Here we look at 13 point defects in crystals that contain scandium. For each one, the table gives the distance to the site's neighbours and maximum atomic spin moment, calculated with PBE using VASP 6.6.1.

```
crystal      crystal structure                                                               defect  mean distance to neighbours (Å)  max. spin moment of an atom (μB)
ScF3                 ReO3 type                                           Mn-doped, cell of 32 atoms                            1.971                              3.69
ScBSe3                   I-4m2  Co-doped, −1.5% biaxial strain in the (001) plane, cell of 25 atoms                            2.361                              2.08
ScSb3Te4Se2                  –                                    Ti-doped, sheet, cell of 20 atoms                            2.767                              0.72
YScGa4N6                    Cm                                                              8.33% C                            2.199                              0.30
ScTa2AlO8                 Imm2                                            P-doped, cell of 36 atoms                            2.409                              0.29
ScBiO3                     R3c                                           Sn-doped, cell of 30 atoms                            2.246                              0.27
ScGaN2                    R-3m                                           Pb-doped, cell of 28 atoms                            2.375                              0.25
YScGaN3                   P3m1                                            C-doped, cell of 24 atoms                            2.269                              0.25
Sc2AlInN4                 C2/m                                           Pb-doped, cell of 32 atoms                            2.413                              0.19
ScAlN2                    P3m1                                            S-doped, cell of 36 atoms                            2.417                              0.17
ScAl2Ga3N6                P31m                                                             16.7% Pb                            2.315                              0.14
ScGaO3                     R3c                                           Hg-doped, cell of 40 atoms                            2.339                              0.11
ScAlIn2O6                   R3                                           Cd-doped, cell of 40 atoms                            2.243                              0.10
```

Knowing the maximum atomic spin moment of a crystal here does not tell you much about its distance to the site's neighbours. The distance to the site's neighbours runs from 1.971 Å for Mn-doped ScF3 up to 2.767 Å for Ti-doped ScSb3Te4Se2.